Films that contain cobalt: mean nearest-neighbour distance and surface energy

Below are the calculated mean nearest-neighbour distance and surface energy of 12 films that contain cobalt. All values were obtained with MEAM in LAMMPS.

| crystal | crystal structure | film | mean nearest-neighbour distance (Å) | surface energy (J/m²) |
|---|---|---|---|---|
| TiCo(110) | CsCl type | 6.3 Å | 2.511 | 2.9 |
| Fe4Co(110) | I4/m | 4.5 Å | 2.445 | 2.5 |
| VCo3(100) | I4/mmm | 5.2 Å | 2.394 | 2.4 |
| FeCo(11-20) | WC type | 3.7 Å | 2.388 | 2.4 |
| CoPt(110) | P4/mmm | 3.8 Å | 2.563 | 2.3 |
| Fe2Co(010) | Fmmm | 9.9 Å | 2.429 | 2.3 |
| Co2Pd(100) | Immm | 5.2 Å | 2.527 | 2.2 |
| Fe2CoNi(100) | Imm2 | 7.4 Å | 2.437 | 2.2 |
| Co6Pd(100) | C2/m | 3.9 Å | 2.376 | 2.2 |
| Fe3CoNi2(110) | Pmmm | 4.1 Å | 2.407 | 2.0 |
| Co2Cu(100) | I4/mmm | 6.4 Å | 2.430 | 1.9 |
| CoCu4(100) | C2/m | 11.0 Å | 2.508 | 1.4 |

The surface energy ranges from 1.4 J/m² for CoCu4(100) to 2.9 J/m² for TiCo(110). The surface energy and the mean nearest-neighbour distance show no clear relation in this table.